### Computed elastic constant C44, density, bulk modulus and elastic constant C11 of crystals that contain tungsten

For 15 crystals that contain tungsten, the table gives the elastic constant C44, density, bulk modulus and elastic constant C11 that UPET yields at the PET-OMAD-S level.

<table>
<tr><th>crystal</th><th>C44 (GPa)</th><th>density (g/cm³)</th><th>bulk modulus (GPa)</th><th>C11 (GPa)</th></tr>
<tr><td>NbWO4 (I-4m2)</td><td>10</td><td>8.38</td><td>210</td><td>713</td></tr>
<tr><td>W3Mo5N8 (P-3m1)</td><td>222</td><td>11.98</td><td>355</td><td>565</td></tr>
<tr><td>HfTi3WC5 (R3m)</td><td>191</td><td>9.04</td><td>258</td><td>478</td></tr>
<tr><td>Rh2W2C (R-3m)</td><td>103</td><td>15.17</td><td>286</td><td>462</td></tr>
<tr><td>TaWMo2 (Heusler)</td><td>80</td><td>14.56</td><td>253</td><td>413</td></tr>
<tr><td>ZrW3Si7Ge (I4mm)</td><td>150</td><td>8.90</td><td>188</td><td>379</td></tr>
<tr><td>W2TeO9 (P-3m1)</td><td>204</td><td>6.32</td><td>217</td><td>376</td></tr>
<tr><td>Ta3WSi4C8 (I-4m2)</td><td>69</td><td>8.07</td><td>210</td><td>338</td></tr>
<tr><td>WGeC2 (P3m1)</td><td>45</td><td>9.38</td><td>201</td><td>305</td></tr>
<tr><td>CrWO6 (P4/mbm)</td><td>42</td><td>5.65</td><td>168</td><td>274</td></tr>
<tr><td>Ca2ZnWO6 (Fm-3m)</td><td>40</td><td>5.90</td><td>153</td><td>248</td></tr>
<tr><td>Al10WMo (P312)</td><td>103</td><td>5.03</td><td>133</td><td>246</td></tr>
<tr><td>WSe3 (ReO3 type)</td><td>13</td><td>5.99</td><td>85</td><td>187</td></tr>
<tr><td>WSe3 (P6/mmm)</td><td>10</td><td>5.55</td><td>63</td><td>124</td></tr>
<tr><td>La2WS6 (R-3)</td><td>11</td><td>5.35</td><td>29</td><td>62</td></tr>
</table>

Where the bulk modulus is higher, the elastic constant C44 is usually higher too. One exception involves NbWO4 and Al10WMo. The bulk modulus of NbWO4 is higher (210 GPa against 133 GPa), but its elastic constant C44 is lower (10 GPa against 103 GPa).